# Crystals of space group I-4m2: effective hole mass, band gap and density

Calculated values of effective hole mass, band gap and density are given for 17 crystals of space group I-4m2. The calculations used PBEsol in VASP 6.6.1.

| crystal | hole mass (mₑ) | band gap (eV) | density (g/cm³) |
|---|---|---|---|
| MgCd4S5 | 0.37 | 1.35 | 4.3 |
| Al2In3As5 | 0.07 | 0.34 | 4.9 |
| Al2In3N5 | 0.22 | 0.49 | 5.9 |
| KLiCdTe2 | 0.35 | 1.34 | 4.6 |
| Y2TeSe2 | 0.98 | 0.43 | 4.7 |
| Lu2VPO8 | 8.20 | 3.06 | 6.4 |
| NbInSi2O8 | 2.42 | 2.97 | 5.1 |
| HfSiO4 | 5.28 | 4.05 | 6.7 |
| Al2In3P5 | 0.23 | 1.21 | 3.9 |
| Al2Ga2InP5 | 0.27 | 1.23 | 3.6 |
| SiGeO4 | 2.51 | 3.40 | 4.8 |
| Lu2TaNbO8 | 1.49 | 4.19 | 7.4 |
| Al2Ga2B3As7 | 0.19 | 0.56 | 4.8 |
| Mg4CdS5 | 0.73 | 2.60 | 2.7 |
| Sc5Al2N7 | 5.66 | 1.83 | 3.4 |
| ZrSi2GeO8 | 1.99 | 1.55 | 4.7 |
| Al5As2P3 | 0.32 | 1.32 | 2.9 |

Lu2VPO8 has the largest effective hole mass (8.20 mₑ), while Al2In3As5 has the smallest effective hole mass (0.07 mₑ). On the whole, the band gap rises with the effective hole mass. For Sc5Al2N7 and Lu2TaNbO8 the order is different: Sc5Al2N7 has the larger effective hole mass (5.66 mₑ versus 1.49 mₑ), while its band gap (1.83 eV) is smaller than that of Lu2TaNbO8 (4.19 eV). The mean effective hole mass is 3.65 mₑ over the 6 crystals that contain oxygen and 0.85 mₑ over the remainder.